**Data on single layers: effective electron mass and minimum direct gap**

Listed here are 8 single layers with their effective electron mass and minimum direct gap. All values were calculated with PBE in PySCF 2.15.1. Before these calculations, all structures had been relaxed with r2SCAN.

```
crystal,electron mass (mₑ),minimum direct gap (eV)
InCl3,0.8,3.92
InBr3,0.6,3.10
ZnSnS2,0.5,1.96
InI3,1.3,1.93
Bi2S3,0.1,1.51
Bi2Se3,0.1,1.30
ZnSnTe2,0.3,1.26
Bi2Te3,0.1,1.23
```

In general, a larger effective electron mass goes with a larger minimum direct gap in this table, though not in every case. For InI3 and InBr3, the tendency is reversed. Although InI3 has the larger effective electron mass (1.3 mₑ against 0.6 mₑ), its minimum direct gap of 1.93 eV is smaller than that of InBr3, 3.10 eV. Among these crystals, the largest minimum direct gap belongs to InCl3, at 3.92 eV, and the smallest to Bi2Te3, at 1.23 eV. The 3 crystals that contain indium have a mean minimum direct gap of 2.98 eV, while the others average 1.45 eV.